# Crystals that contain phosphorus: computed minimum direct gap, effective electron mass and effective hole mass

For 8 crystals that contain phosphorus, the minimum direct gap, effective electron mass and effective hole mass were obtained from vdW-DF-C09 calculations carried out in SIESTA, and the results are compiled below. Prior to these calculations, all structures were relaxed with PBEsol. The mean atomic mass column is determined by the formula of each crystal, not by the calculations.

```
crystal       structure  minimum direct gap (eV)  electron mass (mₑ)  mean atomic mass (u)  hole mass (mₑ)
Ca2MgP2H4O10        P-1                    5.742               0.468                 17.39             2.9
AlBP2             P-4m2                    0.654               0.445                 24.93             0.3
GaAlP2            P-4m2                    1.602               0.430                 39.66             0.3
B6P                R-3m                    2.478               0.379                 13.69             0.7
B2PN              I-42d                    2.328               0.337                 16.65             1.0
AlInP2            P-4m2                    1.766               0.309                 50.94             0.3
Ga5In3P8             Pm                    1.118               0.141                 58.80             0.2
AlIn3As2P2           Cm                    0.693               0.057                 72.90             0.1
```

The largest effective electron mass is found for Ca2MgP2H4O10 (0.468 mₑ), the smallest for AlIn3As2P2 (0.057 mₑ). Crystals with a larger effective hole mass tend to show a larger effective electron mass as well.

One counterexample is found in B2PN, whose effective hole mass is larger than that of AlBP2 (1.0 mₑ against 0.3 mₑ) while its effective electron mass is smaller (0.337 mₑ against 0.445 mₑ). For the 3 crystals that contain indium, the effective electron mass averages 0.169 mₑ, against 0.412 mₑ for all other entries.